# Crystals of space group I-42d that contain phosphorus: calculated volume per atom and lattice parameter c

Listed below are the volume per atom and lattice parameter c of 6 crystals of space group I-42d that contain phosphorus, as calculated using CHGNet 0.3.0 and the the chgnet package code. The mean atomic mass was obtained from the formula and not from the calculations.

| crystal | volume per atom (Å³) | c (Å) | mean atomic mass (u) |
|---|---|---|---|
| MgSiP2 | 21.04 | 10.60 | 28.58 |
| MgGeP2 | 22.56 | 10.54 | 39.72 |
| ZnSnP2 | 23.21 | 11.51 | 61.51 |
| ZnSiP2 | 19.29 | 10.49 | 38.85 |
| ZnGeP2 | 20.52 | 10.72 | 49.99 |
| CdGeP2 | 23.31 | 11.16 | 61.75 |

Crystals with a larger lattice parameter c tend to have a higher mean atomic mass as well. An exception is MgSiP2: its lattice parameter c (10.60 Å) is larger than that of MgGeP2 (10.54 Å), yet its mean atomic mass (28.58 u) is lower than that of MgGeP2 (39.72 u). Among the crystals considered, ZnSnP2 has the largest lattice parameter c (11.51 Å) and ZnSiP2 the smallest (10.49 Å).